This table covers 17 point defects in crystals that contain magnesium. The columns give gap between filled and empty levels and defect formation energy, calculated with r2SCAN in GPAW 26.7.0.

| crystal | crystal structure | defect | gap between filled and empty levels (eV) | defect formation energy (eV) |
|---|---|---|---|---|
| MgSiN2 | Pna2_1 | Si interstitial, cell of 33 atoms | 1.9 | 8.846 |
| Mg5ZnO6 | C2/m | Mg vacancy (site 1 of 3), cell of 23 atoms | 0.0 | 8.810 |
| MgRh2O4 | spinel | Mg vacancy, cell of 27 atoms | 0.0 | 5.660 |
| CaMg2As2 | P-3m1 | As vacancy, cell of 29 atoms | 0.0 | 4.375 |
| Mg2Cd3Te5 | R3m | Te vacancy (site 3 of 5), cell of 29 atoms | 1.2 | 4.163 |
| MgCdTe2 | P3m1 | Te vacancy (next to 3 Cd and 1 Mg), cell of 35 atoms | 1.6 | 3.117 |
| Mg4ZnO5 | C2/m | Zn-on-Mg antisite (site 2 of 2), cell of 30 atoms | 4.1 | 2.889 |
| MgCd4Te4Se | Cm | Kr interstitial, cell of 31 atoms | 1.2 | 2.783 |
| Mg2Si | antifluorite | Si-on-Mg antisite, cell of 24 atoms | 0.0 | 2.487 |
| MgZn2O3 | Cmc2_1 | Zn-on-Mg antisite, cell of 24 atoms | 1.8 | 2.430 |
| MgCdHgSe3 | P3m1 | Hg-on-Mg antisite, cell of 24 atoms | 0.6 | 2.396 |
| MgZn2Se3 | P3m1 | Mg interstitial, cell of 25 atoms | 0.3 | 1.892 |
| MgPb2Se2S | P-3m1 | Pb-on-Mg antisite, cell of 24 atoms | 0.5 | 1.737 |
| MgZn4O5 | Cm | H interstitial, cell of 31 atoms | 0.0 | 1.729 |
| MgCuP | Pnma | Mg vacancy, cell of 23 atoms | 0.0 | 1.693 |
| MgCN2 | R-3m | O interstitial, cell of 33 atoms | 3.5 | 1.673 |
| Mg3ZnS3O | Amm2 | Mg-on-Zn antisite, cell of 32 atoms | 2.9 | -1.087 |

Here the gap between filled and empty levels says little about the defect formation energy. No clear trend is seen. The defect formation energy is highest for the Si interstitial in MgSiN2 (8.846 eV) and lowest for the Mg-on-Zn antisite in Mg3ZnS3O (-1.087 eV).

We consider neutral defects only. The reference for exchanged atoms is the pure elements.